The table below lists the bulk modulus, minimum optical phonon frequency, formation energy and elastic constant C44 of 15 crystals of space group P4mm, all calculated with MACE-MPA-0 in MACE.

| crystal | bulk modulus (GPa) | min. optical phonon at Γ (cm⁻¹) | formation energy (eV/atom) | C44 (GPa) |
|---|---|---|---|---|
| NaTi2AsC | 59 | 113 | −0.3943 | 3 |
| Rb2Ca2SbAs | 22 | 49 | −0.8289 | 8 |
| NaLiFe2Sb2 | 38 | 28 | −0.1171 | 8 |
| KTi2PC | 49 | 93 | −0.4349 | 9 |
| SrNbRu2Si2 | 91 | 80 | −0.3611 | 20 |
| SrTaRu2Si2 | 72 | 72 | −0.2916 | 26 |
| Li2Fe2AsP | 70 | 138 | −0.5447 | 33 |
| TiTaMo2 | 209 | 117 | −0.0854 | 46 |
| Cu2AgPt | 135 | 83 | −0.0198 | 69 |
| AlCoRuGe | 215 | 139 | −0.4122 | 90 |
| Al5NiPt2Ru2 | 192 | 54 | −0.8005 | 92 |
| Ti2Al3Co | 133 | 125 | −0.3280 | 93 |
| CoCu2Pt | 164 | 100 | −0.0128 | 103 |
| Fe2Pd3Pt3 | 206 | 90 | −0.1595 | 116 |
| Mn2FeNi4Pt | 151 | 103 | −0.0696 | 120 |

- There is a rough trend. A higher bulk modulus usually comes with a higher elastic constant C44.
- Compare AlCoRuGe and Mn2FeNi4Pt: AlCoRuGe has a bulk modulus of 215 GPa and Mn2FeNi4Pt one of 151 GPa, so AlCoRuGe has the higher bulk modulus. Its elastic constant C44 is lower, though: 90 GPa for AlCoRuGe, 120 GPa for Mn2FeNi4Pt.
- The elastic constant C44 runs from 3 GPa for NaTi2AsC up to 120 GPa for Mn2FeNi4Pt.

Calculations like these don't tell us whether all of these crystals can actually be made. Some of them exist only on paper.